### Crystals that contain oxygen: minimum direct gaps

The table below gives the minimum direct gaps of 10 crystals that contain oxygen, which I calculated with vdW-DF2 in SIESTA. All structures used here had first been relaxed with PBEsol. Unlike the other columns, the mean atomic mass is fixed by the formula.

```
crystal,mean atomic mass (u),minimum direct gap (eV)
ZnSiO3 (R-3),28.3,4.347
HfO2 (rutile),70.2,3.859
TaInO4 (P2/c),60.0,3.791
SrZr2PbO6 (Amm2),57.3,3.769
SrZr2SnO6 (Amm2),48.5,3.584
BaSc2ZrO6 (R32),41.4,3.063
SrTi2PbO6 (I-42m),48.7,2.017
ZrHf2SiO8 (Pmm2),50.4,1.939
TiSnPb2O6 (P4/mmm),67.7,1.914
SnO2 (P6_222),50.2,1.793
```

The minimum direct gap and the mean atomic mass do not follow each other in any clear way here. With minimum direct gap values of 1.939 eV and 1.914 eV, ZrHf2SiO8 and TiSnPb2O6 are almost equal in this respect, yet their mean atomic mass differs clearly: 50.4 u against 67.7 u. At the top end of minimum direct gap is ZnSiO3 with 4.347 eV. At the bottom end is SnO2 with 1.793 eV.